### Calculated values of density, formation energy and volume per atom for crystals of space group Fd-3m

We calculated the density, formation energy and volume per atom of 10 crystals of space group Fd-3m with SevenNet-0 as implemented in SevenNet 0.13.0, and the values are collected in the table. The mean atomic mass was not calculated but followed directly from the formula of each crystal.

| crystal | density (g/cm³) | mean atomic mass (u) | formation energy (eV/atom) | volume per atom (Å³) |
|---|---|---|---|---|
| FeNi | 8.416 | 57 | -0.0198 | 11.300 |
| CsSb2Se6 | 4.740 | 94 | -0.2202 | 33.094 |
| SnSe2 | 5.441 | 92 | -0.3707 | 28.143 |
| SnS2 | 4.135 | 61 | -0.3790 | 24.473 |
| CsMo2Se6 | 4.697 | 89 | -0.3985 | 31.371 |
| Nb2C | 7.625 | 66 | -0.5168 | 14.361 |
| Nb2CN | 7.753 | 53 | -0.7698 | 11.343 |
| Os2Sb2O7 | 9.124 | 67 | -1.0456 | 12.177 |
| GeO2 | 2.725 | 35 | -1.5433 | 21.256 |
| Y2Si2O7 | 5.037 | 31 | -3.0880 | 10.370 |

- On the whole, the volume per atom and the mean atomic mass rose together: crystals whose volume per atom was larger mostly also had a higher mean atomic mass.
- The trend was broken by SnS2 and Os2Sb2O7: although the volume per atom was larger for SnS2 (24.473 Å³) than for Os2Sb2O7 (12.177 Å³), the mean atomic mass of SnS2 was lower, at 61 u against 67 u.
- The 3 crystals that contain selenium had a mean volume per atom of 30.869 Å³, compared with 15.040 Å³ for the remainder.
- With 33.094 Å³, CsSb2Se6 showed the largest volume per atom of all entries. At the other end, the volume per atom of Y2Si2O7 was 10.370 Å³.